We collect here the outward shift of the neighbours and maximum shift of a host atom of 15 oxygen vacancies. SevenNet-0+D3(BJ) calculations in SevenNet 0.13.0 provide every value.

| crystal | crystal structure | defect | mean outward shift of neighbours (Å) | max. shift of a host atom (Å) |
|---|---|---|---|---|
| Mg4ZnO5 | R-3m | O vacancy (site 2 of 3), cell of 39 atoms | 0.012 | 0.0 |
| Ca2VO3 | C2/m | O vacancy (next to 3 Ca and 3 V), cell of 47 atoms | 0.017 | 0.1 |
| ZrO2 | P2_1/c | O vacancy (3-fold site), cell of 23 atoms | 0.038 | 0.1 |
| Ge2CO2 | I-4m2 | O vacancy, −0.5% biaxial strain in the (001) plane, cell of 24 atoms | −0.117 | 0.2 |
| K2TaNbO6 | Pmm2 | O vacancy (site 1 of 5), cell of 29 atoms | 0.155 | 0.2 |
| SnSiO4 | Cmmm | O vacancy (3-fold site), cell of 23 atoms | 0.123 | 0.2 |
| HfTiO4 | Cm | O vacancy (next to 3 Ti), cell of 35 atoms | 0.209 | 0.2 |
| ZrHf3O8 | I-42m | O vacancy (4-fold site), cell of 23 atoms | 0.015 | 0.3 |
| HfSnO4 | Cm | O vacancy (site 2 of 8), cell of 35 atoms | 0.136 | 0.3 |
| InGaZnO4 | R3m | O vacancy (next to 3 In and 1 Zn), cell of 27 atoms | −0.142 | 0.4 |
| AlBiO3 | R3c | O vacancy, cell of 39 atoms | 0.156 | 0.5 |
| GeSn3O8 | Pmmm | O vacancy (site 1 of 4), cell of 23 atoms | −0.071 | 0.7 |
| ZrHfTi2O8 | I-4m2 | O vacancy (site 1 of 2), cell of 35 atoms | 0.035 | 0.7 |
| Ga4InCu3O8 | Pmm2 | O vacancy (site 4 of 4), cell of 31 atoms | 0.089 | 1.0 |
| NbVO5 | Cm | O vacancy (next to 1 Nb and 2 V), cell of 27 atoms | −0.011 | 2.5 |

At the top of the range in outward shift of the neighbours stands the O vacancy in HfTiO4 with 0.209 Å. At the bottom stands the O vacancy in InGaZnO4 with −0.142 Å. We find no clear connection between the maximum shift of a host atom and the outward shift of the neighbours among these crystals.